Computed density of states near the Fermi level and work function of films with (10-10) faces

I ran PBE calculations in VASP 6.6.1 for 16 films with (10-10) faces, and the table collects the resulting density of states near the Fermi level and work function. Before these calculations, the structures had been relaxed with a different method, PBEsol.

| crystal | crystal structure | film | DOS within 0.2 eV of the Fermi level (states/eV per atom) | work function (eV) |
|---|---|---|---|---|
| BaTaS3(10-10) | P6_3/mmc | 17.6 Å | 0.3 | 2.99 |
| NbN(10-10) | NiAs type | 5.1 Å | 0.8 | 3.53 |
| HfN(10-10) | NiAs type | 10.8 Å | 0.4 | 3.79 |
| Hf(10-10) | hcp | 5.5 Å | 1.5 | 3.98 |
| In3Ni2(10-10) | P-3m1 | 3.8 Å | 0.9 | 4.19 |
| CoCuSn2(10-10) | P-3m1 | 13.8 Å | 0.7 | 4.20 |
| CoCu3Sn4(10-10) | P-3m1 | 10.4 Å | 0.6 | 4.21 |
| AlCu(10-10) | R-3m | 6.4 Å | 0.3 | 4.29 |
| TiTa2C3(10-10) | P-3m1 | 10.8 Å | 0.3 | 4.30 |
| TaN(10-10) | P-62m | 16.5 Å | 0.2 | 4.37 |
| RhB(10-10) | NiAs type | 11.6 Å | 0.2 | 4.42 |
| MoC(10-10) | NiAs type | 10.0 Å | 0.4 | 4.44 |
| PtTe(10-10) | NiAs type | 18.3 Å | 0.5 | 4.62 |
| Ru(10-10) | hcp | 9.3 Å | 1.3 | 4.74 |
| FeSe(10-10) | – | 10 Å, Se at the surface | 1.1 | 4.90 |
| LiC6(10-10) | P6/mmm | 7.5 Å | 0.3 | 5.56 |

Among the crystals, 3 contain tantalum. Their average density of states near the Fermi level is 0.3 states/eV per atom, against 0.7 states/eV per atom for the rest of the table. Comparing the work function with the density of states near the Fermi level across the table, no obvious trend shows up.